Crystals that contain iron compared by elastic constant C12, elastic constant C33, elastic constant C11 and minimum optical phonon frequency

Here 10 crystals that contain iron are set side by side by their elastic constant C12, elastic constant C33, elastic constant C11 and minimum optical phonon frequency. Every value was computed with PET-OMat-S using UPET 0.3.1.

| crystal | structure | C12 (GPa) | C33 (GPa) | C11 (GPa) | min. optical phonon at Γ (cm⁻¹) |
|---|---|---|---|---|---|
| Fe3Pd | P-6m2 | 77.7 | 361.01 | 319 | 105.7 |
| Fe3Ni2Rh | P3m1 | 141.4 | 344.55 | 314 | 130.2 |
| Fe4Ni2Cu | R-3m | 132.9 | 319.82 | 256 | 105.8 |
| FeCoNi2 | P4mm | 64.8 | 253.18 | 324 | 123.7 |
| Fe7Si4 | P-6m2 | 152.6 | 240.19 | 303 | -90.2 |
| Fe7Ru | P-6m2 | 54.1 | 231.44 | 319 | 134.5 |
| GaFe2Co | P4/mmm | 138.8 | 228.49 | 174 | 155.8 |
| Ti2AlFeO6 | R-3 | 126.6 | 225.17 | 250 | 143.7 |
| Fe4CoPd5 | P4/mmm | 35.4 | 222.08 | 273 | 52.3 |
| Fe2SbBr | R-3m | 83.7 | 60.93 | 52 | -86.2 |

At one end of the range stands GaFe2Co, whose minimum optical phonon frequency of 155.8 cm⁻¹ is the highest here. At the other end is Fe7Si4, with -90.2 cm⁻¹. The elastic constant C33 and the minimum optical phonon frequency show no clear connection in this table.

In the table of phonon frequencies, a negative entry is the usual way of writing an imaginary frequency, and its presence tells us that the structure is not stable in this form.